### Substitution energy and change in volume per atom for a set of tantalum-doped crystals

Here are 13 tantalum-doped crystals with their substitution energy and change in volume per atom, all calculated with r2SCAN in the unnamed plane-wave code.

| crystal | crystal structure | defect | substitution energy (eV) | change in volume (%) |
|---|---|---|---|---|
| Pt2W | Immm | Ta-doped, cell of 27 atoms | −1.5 | 0.5 |
| Rh3W | P6_3/mmc | Ta-doped, cell of 24 atoms | −1.5 | 0.4 |
| ThWB4 | Cmmm | Ta-doped, cell of 24 atoms | −0.8 | 0.8 |
| HfV2 | cubic Laves | Ta-doped, cell of 24 atoms | −0.3 | 1.8 |
| HfTi3 | P4/mmm | Ta-doped, cell of 32 atoms | 0.1 | −0.8 |
| NbP | I4_1md | Ta-doped, cell of 36 atoms | 0.2 | −0.1 |
| TiAl | P4/mmm | Ta-doped, cell of 32 atoms | 0.2 | 0.1 |
| NbPt2Si3 | Pmc2_1 | Ta-doped, cell of 24 atoms | 0.3 | −0.1 |
| Ti | hcp | Ta-doped, cell of 36 atoms | 0.4 | 0.2 |
| Ti2Rh | I4/mmm | Ta-doped, cell of 27 atoms | 0.4 | 0.5 |
| MoSi2 | I4/mmm | Ta-doped, cell of 27 atoms | 0.5 | 0.9 |
| TiS2 | Fd-3m | Ta-doped, cell of 48 atoms | 0.6 | 0.2 |
| Mg3WN4 | Pmn2_1 | Ta-doped, cell of 32 atoms | 0.9 | 0.7 |

Sorting by substitution energy does not bring the change in volume per atom into any clear order in this set. Averaged over the crystals that contain tungsten, 4 in all, the substitution energy is −0.7 eV. For the rest it is 0.3 eV.